## Results for crystals of three elements: band gaps

The table lists the band gaps of 9 crystals of three elements, calculated with r2SCAN+D4 in the unnamed plane-wave code. Of the listed quantities, the mean atomic mass is the one that does not depend on the calculations, since the formula determines it.

\begin{tabular}{lrrr}
\hline
crystal & structure & band gap (eV) & mean atomic mass (u) \\
\hline
HgCr2O4 & spinel & 0.77 & 52.65 \\
SrSnO3 & Pm-3m & 2.28 & 50.87 \\
CsNO3 & Pmmn & 3.72 & 38.98 \\
GaAsO4 & P3\_121 & 4.17 & 34.77 \\
Li2ZrO3 & C2/c & 4.47 & 25.52 \\
K2CO3 & C2/c & 4.68 & 23.03 \\
NH4Br & P4/nmm & 4.93 & 16.32 \\
BHO2 & P2\_1/c & 7.21 & 10.95 \\
KHF2 & I4/mcm & 8.04 & 19.53 \\
\hline
\end{tabular}

The largest band gap belongs to KHF2, at 8.04 eV. The smallest band gap belongs to HgCr2O4, at 0.77 eV. As a tendency, a larger band gap goes with a lower mean atomic mass. A few crystals may depart from it. Not every pair follows the tendency. KHF2 has the larger band gap (8.04 eV, compared with 4.93 eV for NH4Br), yet its mean atomic mass is higher (19.53 u, compared with 16.32 u). If we take only the 3 crystals that contain hydrogen, the mean band gap is 6.73 eV. The crystals outside this group give a mean of 3.35 eV.